# Results for crystals with the cubic perovskite structure that contain oxygen: lattice parameter a and density of states near the Fermi level

Here are the lattice parameter a and density of states near the Fermi level I got for 12 crystals with the cubic perovskite structure that contain oxygen. All values were calculated in Quantum ESPRESSO 7.5 with PBEsol.

| crystal | a (Å) | DOS within 0.2 eV of the Fermi level (states/eV per atom) |
|---|---|---|
| LaCoO3 | 3.7838 | 0.83 |
| BaRuO3 | 3.9808 | 0.68 |
| LaTiO3 | 3.9018 | 0.39 |
| FePbO3 | 3.8238 | 0.29 |
| LaNiO3 | 3.7840 | 0.28 |
| BaNbO3 | 4.0792 | 0.24 |
| AgWO3 | 3.8948 | 0.22 |
| LaCuO3 | 3.8218 | 0.22 |
| BaFeO3 | 3.8906 | 0.22 |
| SrFeO3 | 3.7897 | 0.21 |
| CaFeO3 | 3.7254 | 0.21 |
| NaSbO3 | 3.9292 | 0.20 |

Of all the crystals in the table, BaNbO3 came out with the largest lattice parameter a, 4.0792 Å, while CaFeO3 came out with the smallest lattice parameter a, 3.7254 Å. I could not see any clear link between the lattice parameter a and the density of states near the Fermi level in these results.